The surface energy and mean nearest-neighbour distance of films that contain carbon

The calculations cover 8 films that contain carbon. They were run with PET-OMAD-S+D3(BJ) in UPET. The table collects the resulting surface energy and mean nearest-neighbour distance.

```
crystal         crystal structure   film  surface energy (J/m²)  mean nearest-neighbour distance (Å)
Al2CS(11-20)                  R3m  8.7 Å                  1.585                               1.9960
TiSi3C4(11-20)               P3m1  7.8 Å                  2.824                               1.8468
Al4C3(11-20)                 R-3m  8.4 Å                  2.450                               1.9483
ZnCN2(110)                  I-42d  9.3 Å                  0.494                               1.3940
HfC(110)              zinc blende  5.4 Å                  2.425                               2.1090
BaCSNCl(010)               P2_1/m  4.6 Å                  0.357                               1.9337
TiSiC2(11-20)                P3m1  6.4 Å                  2.554                               1.8747
HfSiC2(11-20)                P3m1  5.0 Å                  2.212                               1.9353
```

The surface energy and the mean nearest-neighbour distance show no clear relation in this table. The range of the mean nearest-neighbour distance runs from 1.3940 Å for ZnCN2(110) to 2.1090 Å for HfC(110).